The following table summarises the elastic constant C11, longitudinal speed of sound and shear modulus of 15 crystals that contain silicon, each calculated with MACE-MPA-0 as implemented in MACE.

| crystal | structure | C11 (GPa) | longitudinal speed of sound (km/s) | shear modulus (GPa) |
|---|---|---|---|---|
| Si3Sn5 | P-43m | 78.2 | 4.20 | 20 |
| VMoSi | half-Heusler | 167.2 | 5.38 | 22 |
| ScIrSi3 | I4mm | 161.0 | 5.35 | 39 |
| CoNiIrSi6 | P3m1 | 229.1 | 6.09 | 44 |
| Si9Ge | I-4 | 137.8 | 7.54 | 48 |
| MnFeSi4 | I422 | 260.6 | 6.84 | 69 |
| TiNiSi | half-Heusler | 221.0 | 6.77 | 71 |
| HfTa2SiC2 | P-3m1 | 353.9 | 4.95 | 74 |
| RuWSi | half-Heusler | 353.8 | 6.00 | 79 |
| InFe2Co4Si | R-3m | 343.1 | 5.98 | 80 |
| Si6GeSnC6 | R3m | 281.5 | 8.04 | 82 |
| TaSiSb | P4/nmm | 303.2 | 5.57 | 99 |
| TaSi7C8 | R3m | 391.1 | 9.05 | 119 |
| CaSiO3 | cubic perovskite | 369.3 | 10.46 | 170 |
| WMoSi4 | P4/nmm | 518.4 | 8.12 | 189 |

At the two ends of the range in longitudinal speed of sound are CaSiO3, with 10.46 km/s, and Si3Sn5, with 4.20 km/s. Looking down the table, one sees that the longitudinal speed of sound mostly follows the shear modulus: crystals with a higher shear modulus usually have a higher longitudinal speed of sound. The trend does not hold for TaSiSb and Si9Ge. Although TaSiSb has the higher shear modulus of the two (99 GPa against 48 GPa), its longitudinal speed of sound is lower than that of Si9Ge (5.57 km/s against 7.54 km/s).